**Maximum atomic spin moment, defect formation energy and maximum shift of a host atom of point defects in crystals that contain molybdenum**

The table below gives the maximum atomic spin moment, defect formation energy and maximum shift of a host atom of 6 point defects in crystals that contain molybdenum. All values were obtained from rev-vdW-DF2 calculations carried out in VASP.

```
crystal,crystal structure,defect,max. spin moment of an atom (μB),defect formation energy (eV),max. shift of a host atom (Å)
WMoS4,P-6m2,"W-on-S antisite (next to 3 Mo), cell of 24 atoms",1.31,6.2,0.09
VMoSe2S2,P-6m2,"S-on-Mo antisite, cell of 24 atoms",0.77,5.5,0.07
MoSeS,P6_3mc,"Mo-on-S antisite, cell of 24 atoms",1.55,5.5,0.08
Mo2TeSe2S,P3m1,"Mo-on-S antisite, cell of 24 atoms",1.57,5.3,0.12
Mo2TeSeS2,P3m1,"Mo-on-Se antisite (site 2 of 2), cell of 36 atoms",1.54,4.6,0.12
VMoTe4,P-6m2,"V interstitial, cell of 25 atoms",0.84,0.4,0.33
```

Crystals with a higher defect formation energy generally have a smaller maximum shift of a host atom. This tendency is not without exceptions. The W-on-S antisite in WMoS4 has a higher defect formation energy than the S-on-Mo antisite in VMoSe2S2 (6.2 eV against 5.5 eV), yet its maximum shift of a host atom is larger (0.09 Å against 0.07 Å).

Of the crystals in the table, 3 contain tellurium. Their mean maximum shift of a host atom is 0.19 Å, whereas the remaining crystals average 0.08 Å. The largest maximum shift of a host atom in the table is that of the V interstitial in VMoTe4 (0.33 Å), and the smallest is that of the S-on-Mo antisite in VMoSe2S2 (0.07 Å).